This table holds calculated minimum direct gap, effective electron mass and effective hole mass for 9 crystals of three elements. The calculations used PBEsol and were run in ABINIT 10.8.3. I took the structures from an earlier relaxation with PBE. The mean atomic mass is fixed by the formula of each crystal, so it is not an output of the calculations.

```
crystal,structure,mean atomic mass (u),minimum direct gap (eV),electron mass (mₑ),hole mass (mₑ)
LiAgCl2,Pmn2_1,46,2.246,0.43,1.8
TiSiO4,Cmmm,23,1.045,0.82,1.9
LiAgF2,Pmn2_1,38,1.547,0.72,2.4
Ga2Ge2O7,Fd-3m,36,0.826,0.16,1.6
Sc2InN3,P-3m1,41,2.062,0.51,0.4
YAlN2,R3m,36,2.351,0.24,2.3
Zn4CdS5,I-4m2,53,1.536,0.15,0.3
Ca2PbBr6,P-3m1,85,3.302,0.69,0.9
KAuTe5,Ibam,125,0.475,0.34,0.4
```

At the top of the effective hole mass range is LiAgF2 with 2.4 mₑ, and at the bottom is Zn4CdS5 with 0.3 mₑ. The effective hole mass and the mean atomic mass tend to move in opposite directions in this set. Against this trend, LiAgF2 has a mean atomic mass of 38 u, which is higher than the 23 u of TiSiO4, although its effective hole mass of 2.4 mₑ is larger than the 1.9 mₑ of TiSiO4.